The table below lists the maximum shift of a host atom, defect formation energy, outward shift of the neighbours and gap between filled and empty levels of 11 point defects in crystals that contain gallium, calculated with r2SCAN in the unnamed code.

| crystal | crystal structure | defect | max. shift of a host atom (Å) | defect formation energy (eV) | mean outward shift of neighbours (Å) | gap between filled and empty levels (eV) |
|---|---|---|---|---|---|---|
| GaIn3SbP3 | R3m | Ga vacancy, cell of 31 atoms | 2.137 | 2.8 | −0.50 | 0.00 |
| Lu3GaO6 | R-3 | Ga vacancy (site 2 of 2), cell of 39 atoms | 0.185 | 9.9 | 0.17 | 0.00 |
| GaAlP2 | I-42d | P-on-Ga antisite, cell of 32 atoms | 0.043 | 3.0 | 0.02 | 0.00 |
| Sc3Ga2InN6 | Cm | Ga vacancy (site 2 of 2), cell of 23 atoms | 0.193 | 6.3 | 0.15 | 0.00 |
| Al2Ga2SbAs3 | Amm2 | As vacancy (site 2 of 2), cell of 47 atoms | 0.580 | 4.1 | −0.17 | 0.00 |
| Ga4In3Sb6As | Cm | As-on-Ga antisite (site 1 of 4), cell of 28 atoms | 0.169 | 1.5 | 0.09 | 0.14 |
| Al4GaP5 | Imm2 | P vacancy (next to 3 Al and 1 Ga), cell of 29 atoms | 0.314 | 4.5 | −0.19 | 0.17 |
| GaIn3P4 | Amm2 | P-on-Ga antisite, cell of 32 atoms | 0.179 | 2.8 | 0.03 | 0.34 |
| CaGa2O4 | spinel | Ca vacancy, cell of 27 atoms | 0.111 | 9.1 | 0.04 | 0.46 |
| AlGaInSb2P | C222_1 | Sb-on-P antisite, cell of 24 atoms | 0.208 | 0.5 | 0.19 | 0.60 |
| Ga3InO6 | Cm | O vacancy (site 2 of 6), cell of 29 atoms | 0.196 | 4.5 | −0.19 | 2.61 |

Across these crystals, gap between filled and empty levels shows no clear dependence on defect formation energy. The 3 crystals that contain oxygen have a mean gap between filled and empty levels of 1.02 eV. The others average 0.16 eV.

Defect energies here are for neutral defects, with atoms exchanged with the pure elements.